## A table of computed density, formation energy and lattice parameter a for crystals of space group P-62m that contain phosphorus

Computed values of the density, formation energy and lattice parameter a are given for 7 crystals of space group P-62m that contain phosphorus. We used LDA within SIESTA. The mean atomic mass is not a computed result. It follows directly from the chemical formula.

| crystal | density (g/cm³) | mean atomic mass (u) | formation energy (eV/atom) | a (Å) |
|---|---|---|---|---|
| NaCaP | 2.4 | 31 | -0.8944 | 7.24 |
| NaSrP | 3.3 | 47 | -0.9271 | 7.51 |
| MgAgP | 5.4 | 54 | -0.3357 | 6.70 |
| ScRuP | 6.8 | 59 | -1.3174 | 6.46 |
| BaNaP | 4.0 | 64 | -0.9144 | 7.79 |
| ZrRuP | 8.4 | 74 | -1.2279 | 6.39 |
| MgAuP | 8.3 | 84 | -0.3435 | 6.73 |

Among these crystals, the lattice parameter a is largest for BaNaP (7.79 Å). It is smallest for ZrRuP (6.39 Å). We observe an inverse trend between the density and the lattice parameter a. Exceptions may occur. BaNaP and NaCaP form an exception. BaNaP leads in density, with 4.0 g/cm³ against 2.4 g/cm³. Its lattice parameter a is larger nonetheless, with 7.79 Å against 7.24 Å.

Volumes from LDA are usually slightly smaller than measured ones. The densities are correspondingly slightly high.